Calculated formation energy, Drude plasma energy, maximum zone-centre phonon frequency without LO shift and product of resistivity and mean free path for 6 crystals of three elements (r2SCAN, the unnamed code).

```
crystal  structure  formation energy (eV/atom)  Drude plasma energy (eV)  max. phonon at Γ, no LO shift (cm⁻¹)  resistivity × mean free path (×10⁻¹⁶ Ω m²)
PtRhRu2       P4mm                      −0.005                     8.236                                   221                                       4.546
TiTaNb2       P4mm                       0.045                     6.785                                   227                                       5.103
Al2CoAu    Heusler                      −0.259                     5.992                                   299                                       8.242
TiTaAl2     P4/mmm                      −0.366                     5.252                                   315                                      10.401
TiWC         I-4m2                      −0.434                     3.123                                   798                                      16.832
NaSiSn      P4/nmm                       0.109                     5.289                                   253                                      21.002
```

- The highest maximum zone-centre phonon frequency without LO shift in the table is that of TiWC (798 cm⁻¹), the lowest that of PtRhRu2 (221 cm⁻¹).
- Where the Drude plasma energy is higher, the maximum zone-centre phonon frequency without LO shift tends to be lower.
- The trend fails for Al2CoAu and NaSiSn. Although the Drude plasma energy of Al2CoAu is higher (5.992 eV, against 5.289 eV), its maximum zone-centre phonon frequency without LO shift is higher, at 299 cm⁻¹ against 253 cm⁻¹.